The calculated elastic constant C12, shear modulus, mean nearest-neighbour distance and elastic constant C33 of a set of crystals of space group R-3m

The table brings together 14 crystals of space group R-3m and their elastic constant C12, shear modulus, mean nearest-neighbour distance and elastic constant C33, every figure the result of a calculation with LDA, run in VASP.

```
crystal,C12 (GPa),shear modulus (GPa),mean nearest-neighbour distance (Å),C33 (GPa)
Y3InN4,109.6,108,2.38,331.6
NaRhO2,105.0,76,2.11,175.1
SrMgO2,93.9,65,2.27,260.6
NaInO2,83.2,64,2.24,155.1
Si3Ge,51.1,61,2.36,186.9
SiGe,46.8,59,2.36,177.7
LiAlSe2,34.7,42,2.58,87.7
Sr2NCl,35.3,35,2.69,102.2
NaYSe2,26.6,29,2.85,63.2
NaBiF4,58.0,28,2.31,64.7
Ca2AsI,22.4,24,2.96,57.2
Ba2NCl,33.7,22,2.86,91.7
NaPF4,91.5,15,2.05,96.1
Cs2ICl,9.2,6,3.48,19.4
```

Where the elastic constant C12 is higher, the mean nearest-neighbour distance is usually smaller. The comparison of Y3InN4 with NaInO2 goes against the trend. With 109.6 GPa to 83.2 GPa, Y3InN4 has the higher elastic constant C12, but with 2.38 Å to 2.24 Å, its mean nearest-neighbour distance is the larger of the two.

For elastic constant C12, Y3InN4 sits at the upper end of the table with 109.6 GPa and Cs2ICl at the lower end with 9.2 GPa. The 3 crystals that contain oxygen have a mean elastic constant C12 of 94.0 GPa, against 47.2 GPa for the rest.